The table below lists the density of states near the Fermi level, mean nearest-neighbour distance and density of 9 crystals that contain tin, calculated with PBE in GPAW.

```
crystal           DOS within 0.2 eV of the Fermi level (states/eV per atom)  mean nearest-neighbour distance (Å)  density (g/cm³)
InCuSn (I4/mmm)                                                       0.354                               2.8447            7.479
SnC6 (P6/mmm)                                                         0.251                               1.8006            2.627
MgCoSn2H6 (Amm2)                                                      0.226                               1.6727            4.633
Si2GeSnC2 (P3m1)                                                      0.130                               2.0072            4.743
SnSe (CsCl type)                                                      0.488                               3.1796            6.633
ZnSnSe2 (P4/mmm)                                                      0.480                               3.0042            6.547
Ag6GeSn (Pmm2)                                                        0.277                               2.9263            9.330
Ag6SnSb (Pmm2)                                                        0.251                               2.9798            9.395
Ge4Sn (C2/m)                                                          0.048                               2.5285            5.178
```

The mean nearest-neighbour distance and the density tend to move together in this table, although not every pair of crystals follows the pattern. Not every pair fits. Take SnSe (mean nearest-neighbour distance 3.1796 Å, density 6.633 g/cm³) and Ag6GeSn (mean nearest-neighbour distance 2.9263 Å, density 9.330 g/cm³): SnSe has the larger mean nearest-neighbour distance, yet its density is lower.